## Table: net spin moment per atom, work function and surface energy for films that contain cobalt

Below are 19 films that contain cobalt with their net spin moment per atom, work function and surface energy, as calculated in GPAW with PBEsol.

```
crystal        crystal structure    film  net moment per atom (μB)  work function (eV)  surface energy (J/m²)
CoSb2O6(100)            P4_2/mnm   4.7 Å                      0.35                 6.2                    1.2
Al2CoAg(110)              P4/mmm   6.1 Å                      0.10                 4.8                    1.7
CoPdGe(100)               P4/nmm   3.6 Å                      0.46                 4.7                    1.7
CoCu3Ag(010)                Imm2   5.4 Å                      0.36                 4.6                    1.8
AlCo2Pt(110)                Pmmm   4.3 Å                      0.83                 5.0                    1.8
Co2NiGe(110)             Heusler   4.0 Å                      0.77                 4.8                    1.9
FeCo2Ge(110)             Heusler   6.0 Å                      1.25                 4.9                    2.0
ZnCrFeCo(110)              F-43m   4.1 Å                      1.57                 4.7                    2.0
CoNiPt2(110)                Pmmm   6.4 Å                      0.88                 5.4                    2.1
AlCoRu(001)                 Cmcm   8.5 Å                      0.70                 4.8                    2.1
CoRuSiGe(001)               P2_1  14.1 Å                      0.21                 4.7                    2.1
CoNiCu2(100)               I-4m2   7.1 Å                      0.56                 4.8                    2.2
AlCo2Ir(010)                Immm   6.1 Å                      0.81                 5.0                    2.2
Co4NiPt2(100)               C2/m   8.5 Å                      1.25                 5.0                    2.5
FeCo3(001)                  P2/m   8.1 Å                      1.88                 5.2                    2.6
CoRh(11-20)              WC type   7.9 Å                      1.26                 4.5                    2.7
Fe2Co3(001)                 C2/m   4.0 Å                      2.21                 4.4                    3.0
Fe4Co(110)                  I4/m  13.3 Å                      2.43                 4.2                    3.0
CoNi(001)                   Pmmn   8.5 Å                      1.25                 4.3                    3.5
```

There is a rough trend that the surface energy is higher where the net spin moment per atom is larger. AlCo2Pt(110) and CoRuSiGe(001) do not follow this. The net spin moment per atom of AlCo2Pt(110) is larger (0.83 μB versus 0.21 μB), but its surface energy of 1.8 J/m² is lower than the 2.1 J/m² of CoRuSiGe(001). We see this again for FeCo2Ge(110) compared with CoNiCu2(100): the net spin moment per atom is 1.25 μB for FeCo2Ge(110) and 0.56 μB for CoNiCu2(100), so FeCo2Ge(110) has the larger net spin moment per atom, but the surface energy of FeCo2Ge(110) is lower at 2.0 J/m² versus 2.2 J/m². In terms of net spin moment per atom, Al2CoAg(110) sits at the low end with 0.10 μB and Fe4Co(110) at the high end with 2.43 μB. Looking at the 5 crystals that contain iron, their net spin moment per atom averages 1.87 μB. The other crystals average 0.70 μB.